I ran sX-LDA calculations in VASP for 6 films that contain zinc. The table gives the resulting ionisation energy and band gap for each of them. I took crystal structures that had already been relaxed with PBEsol.

| crystal | crystal structure | film | ionisation energy (eV) | band gap (eV) |
|---|---|---|---|---|
| Zn7Al7P5S7N2(11-20) | – | 13 Å, N at the surface | 5.9 | 2.31 |
| ZnBe3Cd2Te3Se3(10-10) | P31m | 18.3 Å | 6.0 | 2.26 |
| Zn7Al7Sb2P5S7(11-20) | – | 13 Å, Sb at the surface | 6.0 | 1.88 |
| Zn7Al7As2P5S7(11-20) | – | 13 Å, As at the surface | 6.3 | 2.15 |
| ZnAlPS(11-20) | – | 13 Å, P at the surface | 6.3 | 2.17 |
| ZnSnF6(10-10) | R-3 | 7.6 Å | 10.8 | 4.33 |

I find no clear connection between band gap and ionisation energy among these crystals. No crystal in the table has a band gap above that of ZnSnF6(10-10) (4.33 eV) or below that of Zn7Al7Sb2P5S7(11-20) (1.88 eV).